Calculated values of the transverse speed of sound and mean nearest-neighbour distance are given below for 11 crystals that contain manganese. They were obtained with SevenNet-0, using SevenNet 0.13.0. No calculation enters the mean atomic mass, which is fixed by the formula of each crystal.

| crystal | transverse speed of sound (km/s) | mean nearest-neighbour distance (Å) | mean atomic mass (u) |
|---|---|---|---|
| MgMnSe2 (Fd-3m) | 2.40 | 2.735 | 59.30 |
| Ti3NbMn4 (Fmmm) | 2.93 | 2.596 | 57.03 |
| MnAl2Ru (P4/mmm) | 2.97 | 2.586 | 52.49 |
| MnFeCo2Pt4 (Pmm2) | 1.72 | 2.586 | 126.12 |
| LiMn2Se4 (spinel) | 1.54 | 2.515 | 61.81 |
| MnFe2Ni9 (P-3m1) | 2.59 | 2.499 | 57.91 |
| MnFe6 (C2/m) | 2.60 | 2.421 | 55.72 |
| Mn2SiGe (P2_1) | 2.72 | 2.338 | 52.65 |
| MnCoAs2P2 (P2/m) | 2.69 | 2.303 | 54.28 |
| LiMn2InO4 (Pmm2) | 3.09 | 2.190 | 36.95 |
| RbMnH3 (cubic perovskite) | 2.75 | 2.160 | 28.69 |

As a rule, though not without exceptions, the crystals with the higher transverse speeds of sound are those with the lower mean atomic masses. An exception is provided by Ti3NbMn4 and Mn2SiGe. The transverse speed of sound is higher for Ti3NbMn4, at 2.93 km/s compared with 2.72 km/s, yet the mean atomic mass of Ti3NbMn4 is higher, at 57.03 u compared with 52.65 u. At one end of the range lies LiMn2InO4, with a transverse speed of sound of 3.09 km/s, and at the other end lies LiMn2Se4, with a transverse speed of sound of 1.54 km/s.